A comparison of Poisson's ratio and Young's modulus in crystals that contain cobalt

This section looks at 7 crystals that contain cobalt. For each of them, the Poisson's ratio and Young's modulus were calculated with MACE-MPA-0, using MACE. Calculations of this kind say nothing about whether all of these crystals can be made, and a few of them are known only on paper.

```
crystal            Poisson's ratio  Young's modulus (GPa)
NbCoCuAg (Pmmm)              0.382                  105.5
ZrHfCo3NiSi4 (P2)            0.276                  243.4
Al5CoNi4 (Cmmm)              0.309                  199.9
Co9Cu (Amm2)                 0.302                  221.0
ZrHfCoP (P2_1/m)             0.296                  172.2
CoNiRuSi6 (Imm2)             0.413                   88.8
Ta5Co11 (P4mm)               0.335                  208.6
```

Among these crystals, the Poisson's ratio is highest for CoNiRuSi6 (0.413) and lowest for ZrHfCo3NiSi4 (0.276). Crystals with a higher Young's modulus mostly have a lower Poisson's ratio, although this is a tendency and not a strict rule. An exception is Ta5Co11: its Young's modulus is higher than that of ZrHfCoP (208.6 GPa against 172.2 GPa), yet its Poisson's ratio is higher (0.335 against 0.296).